**Calculated surface energy and mean nearest-neighbour distance for films that contain cadmium**

Calculated values of surface energy and mean nearest-neighbour distance for 12 films that contain cadmium follow. Method: PET-OMAD-S, program: UPET.

```json
[
  {"crystal": "HgCdTe2(11-20)", "crystal structure": "P3m1", "film": "9.1 Å", "surface energy (J/m²)": 0.18, "mean nearest-neighbour distance (Å)": 2.7640},
  {"crystal": "CdSe(110)", "crystal structure": "rock salt", "film": "8.0 Å", "surface energy (J/m²)": 0.53, "mean nearest-neighbour distance (Å)": 2.6523},
  {"crystal": "CdSiAs2(110)", "crystal structure": "I-42d", "film": "6.3 Å", "surface energy (J/m²)": 0.61, "mean nearest-neighbour distance (Å)": 2.3999},
  {"crystal": "MgCdSe2(11-20)", "crystal structure": "P3m1", "film": "6.4 Å", "surface energy (J/m²)": 0.40, "mean nearest-neighbour distance (Å)": 2.5455},
  {"crystal": "CdIr4(10-11)", "crystal structure": "R-3m", "film": "9.5 Å", "surface energy (J/m²)": 2.28, "mean nearest-neighbour distance (Å)": 2.6330},
  {"crystal": "CdAs(001)", "crystal structure": "Pbca", "film": "8.0 Å", "surface energy (J/m²)": 0.42, "mean nearest-neighbour distance (Å)": 2.5350},
  {"crystal": "CdO(110)", "crystal structure": "rock salt", "film": "8.3 Å", "surface energy (J/m²)": 1.34, "mean nearest-neighbour distance (Å)": 2.2783},
  {"crystal": "MgZn2CdS4(11-20)", "crystal structure": "P3m1", "film": "3.9 Å", "surface energy (J/m²)": 0.39, "mean nearest-neighbour distance (Å)": 2.2867},
  {"crystal": "CdSiCS(11-20)", "crystal structure": "P3m1", "film": "10.0 Å", "surface energy (J/m²)": 0.41, "mean nearest-neighbour distance (Å)": 2.0385},
  {"crystal": "CdSiP2(110)", "crystal structure": "I-42d", "film": "6.0 Å", "surface energy (J/m²)": 0.83, "mean nearest-neighbour distance (Å)": 2.2820},
  {"crystal": "CaZnCd(010)", "crystal structure": "Ima2", "film": "12.0 Å", "surface energy (J/m²)": 0.82, "mean nearest-neighbour distance (Å)": 2.7878},
  {"crystal": "CdGeN2(11-20)", "crystal structure": "P3m1", "film": "9.9 Å", "surface energy (J/m²)": 0.61, "mean nearest-neighbour distance (Å)": 1.9078}
]
```

The mean nearest-neighbour distance and the surface energy do not follow each other in any clear way here. The mean nearest-neighbour distance ranges from 1.9078 Å for CdGeN2(11-20) to 2.7878 Å for CaZnCd(010). CdO(110): mean nearest-neighbour distance 2.2783 Å, surface energy 1.34 J/m². MgZn2CdS4(11-20): mean nearest-neighbour distance 2.2867 Å, surface energy 0.39 J/m². Close in mean nearest-neighbour distance, far apart in surface energy.